## Calculated elastic constant C33, lattice parameter a and elastic constant C11 of crystals of space group P4mm that contain germanium

Calculations with MACE-MPA-0 in MACE 0.3.16 gave the elastic constant C33, lattice parameter a and elastic constant C11 of 8 crystals of space group P4mm that contain germanium, which the table reports.

| crystal | C33 (GPa) | a (Å) | C11 (GPa) |
|---|---|---|---|
| CeTi2Ge2Sb | 87.9 | 4.0568 | 90.8 |
| LiLaAu4Ge4 | 92.2 | 4.5085 | 95.7 |
| LiLaCu4Ge4 | 104.2 | 4.1882 | 114.7 |
| IrRuSiGe | 233.1 | 2.9464 | 403.3 |
| Mn2AlGaGe2 | 233.9 | 3.9479 | 156.0 |
| CoPdSiGe | 268.0 | 3.2912 | 165.6 |
| Zr2Ti2SiGe | 278.1 | 3.8671 | 144.9 |
| TaWSi2Ge2 | 377.3 | 3.3055 | 298.2 |

In most cases, a larger lattice parameter a goes with a lower elastic constant C11. The tendency does not hold for LiLaAu4Ge4 compared with CeTi2Ge2Sb. Although the lattice parameter a of LiLaAu4Ge4 is larger, at 4.5085 Å against 4.0568 Å, its elastic constant C11 of 95.7 GPa is higher than the 90.8 GPa of CeTi2Ge2Sb.

Some of these crystals exist only on paper. Calculations like these do not show which of them can be made.